## Calculated values of outward shift of the neighbours and defect formation energy for point defects in crystals that contain copper

For 14 point defects in crystals that contain copper, the outward shift of the neighbours and defect formation energy were calculated with PBEsol, using VASP. The results are collected in the following table.

<table>
<tr><th>crystal</th><th>crystal structure</th><th>defect</th><th>mean outward shift of neighbours (Å)</th><th>defect formation energy (eV)</th></tr>
<tr><td>ScInCu2O4</td><td>P-3m1</td><td>Cu vacancy, cell of 31 atoms</td><td>0.087</td><td>1.3</td></tr>
<tr><td>ZrCu5</td><td>F-43m</td><td>Zr vacancy, cell of 23 atoms</td><td>−0.005</td><td>3.3</td></tr>
<tr><td>Hf2Al3Cu</td><td>Cm</td><td>Al vacancy (next to 2 Al and 1 Cu), cell of 35 atoms</td><td>−0.174</td><td>2.4</td></tr>
<tr><td>CuH</td><td>wurtzite</td><td>Cu vacancy, cell of 47 atoms</td><td>−0.110</td><td>0.2</td></tr>
<tr><td>Cu6PtRh</td><td>P-6m2</td><td>Cu vacancy (site 2 of 2), cell of 23 atoms</td><td>−0.021</td><td>1.4</td></tr>
<tr><td>MgAl4CuO8</td><td>F-43m</td><td>O vacancy (next to 3 Al and 1 Mg), cell of 27 atoms</td><td>0.184</td><td>5.6</td></tr>
<tr><td>La2CuPdSb4</td><td>P-4m2</td><td>Sb-on-Cu antisite, cell of 32 atoms</td><td>0.321</td><td>0.8</td></tr>
<tr><td>NiCuSi</td><td>half-Heusler</td><td>Cu-on-Ni antisite, cell of 24 atoms</td><td>0.038</td><td>0.7</td></tr>
<tr><td>AlInCu2Se4</td><td>I-4</td><td>Al-on-Cu antisite (site 2 of 2), cell of 32 atoms</td><td>0.031</td><td>1.3</td></tr>
<tr><td>Al3Cu3AgPt5</td><td>P2/m</td><td>Ag-on-Cu antisite (next to 2 Ag, 4 Al and 6 Pt), cell of 24 atoms</td><td>0.045</td><td>0.6</td></tr>
<tr><td>Al8Cu2PtRu</td><td>C222</td><td>Pt-on-Cu antisite (next to 8 Al and 2 Ru), cell of 36 atoms</td><td>0.024</td><td>−1.3</td></tr>
<tr><td>Cu3Pt</td><td>Cu3Au type</td><td>Cu vacancy, cell of 31 atoms</td><td>−0.024</td><td>1.5</td></tr>
<tr><td>Cu7AgO4</td><td>R-3m</td><td>Cu vacancy (site 3 of 3), cell of 23 atoms</td><td>−0.129</td><td>0.5</td></tr>
<tr><td>KCu4S3</td><td>P4/mmm</td><td>Cu vacancy, cell of 31 atoms</td><td>−0.067</td><td>0.4</td></tr>
</table>

In this table, knowing the outward shift of the neighbours of a crystal said little about its defect formation energy. Of all the crystals listed, the Sb-on-Cu antisite in La2CuPdSb4 had the largest outward shift of the neighbours and the Al vacancy in Hf2Al3Cu the smallest.

The defects were neutral, and their energies referred to atoms exchanged with the pure elements.